The table lists 8 crystals with the cubic perovskite structure together with their elastic constant C12 and Poisson's ratio, calculated with SevenNet-l3i5 in SevenNet.

| crystal | C12 (GPa) | Poisson's ratio |
|---|---|---|
| LiPbBr3 | 3.9 | 0.33 |
| KPbCl3 | 7.0 | 0.32 |
| BaPbO3 | 55.0 | 0.26 |
| SrZrO3 | 72.8 | 0.26 |
| SrHfO3 | 76.8 | 0.25 |
| SrTiO3 | 97.9 | 0.25 |
| BaSiO3 | 170.2 | 0.28 |
| GaCoO3 | 183.3 | 0.42 |

Along SrTiO3 0.25, SrZrO3 0.26, SrHfO3 0.25, where only one element changes by descending one group of the periodic table, the Poisson's ratio neither rises nor falls consistently. A relation between the elastic constant C12 and the Poisson's ratio is not apparent from these data. The mean Poisson's ratio is 0.25 over the 3 crystals that contain strontium and 0.32 over the remaining ones.